### Table of effective hole mass, Poisson's ratio and effective electron mass for crystals that contain selenium

The table lists the calculated effective hole mass, Poisson's ratio and effective electron mass of 9 crystals that contain selenium, obtained with PBEsol in VASP.

| crystal | structure | hole mass (mₑ) | Poisson's ratio | electron mass (mₑ) |
|---|---|---|---|---|
| Zn2Cd2Te3Se | C2 | 0.2 | 0.33 | 0.07 |
| NaInCd2Se4 | I-42m | 0.3 | 0.38 | 0.11 |
| Mg3CdTe2SeS | Pmm2 | 0.6 | 0.36 | 0.18 |
| Al4SeS3 | Pm | 0.9 | 0.29 | 0.94 |
| Mg3ZnCd2Se3S3 | P31m | 0.3 | 0.36 | 0.15 |
| Cd4Te3Se | P-4m2 | 0.1 | 0.35 | 0.05 |
| K3NaSe2O6 | P-3 | 2.0 | 0.30 | 1.36 |
| MgZn3Te2Se2 | P3m1 | 0.3 | 0.33 | 0.09 |
| ZnGaInSe4 | I-4 | 0.2 | 0.27 | 0.11 |

The Poisson's ratio is highest for NaInCd2Se4 (0.38) and lowest for ZnGaInSe4 (0.27). No clear relation between Poisson's ratio and effective electron mass appears in these data.

Not all of these crystals are necessarily accessible in practice. Some exist only on paper, and the calculations do not settle this.